# Results for crystals of three elements: volume per atom, Fermi velocity and band gap

Using VASP at the r2SCAN+D3(BJ) level, we calculated the volume per atom, Fermi velocity and band gap of 6 crystals of three elements. The values are listed below.

```json
[
  {"crystal": "SnSbBr", "structure": "P3m1", "volume per atom (Å³)": 32.3, "mean Fermi velocity (×10⁵ m/s)": 3.04, "band gap (eV)": 0.0},
  {"crystal": "NbTeS", "structure": "R3m", "volume per atom (Å³)": 23.2, "mean Fermi velocity (×10⁵ m/s)": 2.06, "band gap (eV)": 0.0},
  {"crystal": "MgGeAs2", "structure": "R-3m", "volume per atom (Å³)": 19.5, "mean Fermi velocity (×10⁵ m/s)": 6.26, "band gap (eV)": 0.0},
  {"crystal": "Cu2AsCl", "structure": "P3m1", "volume per atom (Å³)": 16.7, "mean Fermi velocity (×10⁵ m/s)": 4.82, "band gap (eV)": 0.0},
  {"crystal": "LiGaAg2", "structure": "Heusler", "volume per atom (Å³)": 15.2, "mean Fermi velocity (×10⁵ m/s)": 12.92, "band gap (eV)": 0.0},
  {"crystal": "LiAlAg2", "structure": "Heusler", "volume per atom (Å³)": 15.0, "mean Fermi velocity (×10⁵ m/s)": 12.86, "band gap (eV)": 0.0}
]
```

- The largest volume per atom here is that of SnSbBr, 32.3 Å³, and the smallest is found for LiAlAg2, 15.0 Å³.
- Crystals with a higher Fermi velocity tend to have a smaller volume per atom, although the trend is not perfect.
- Compare SnSbBr with NbTeS: SnSbBr has the higher Fermi velocity (3.04 ×10⁵ m/s against 2.06 ×10⁵ m/s) but the larger volume per atom (32.3 Å³ against 23.2 Å³).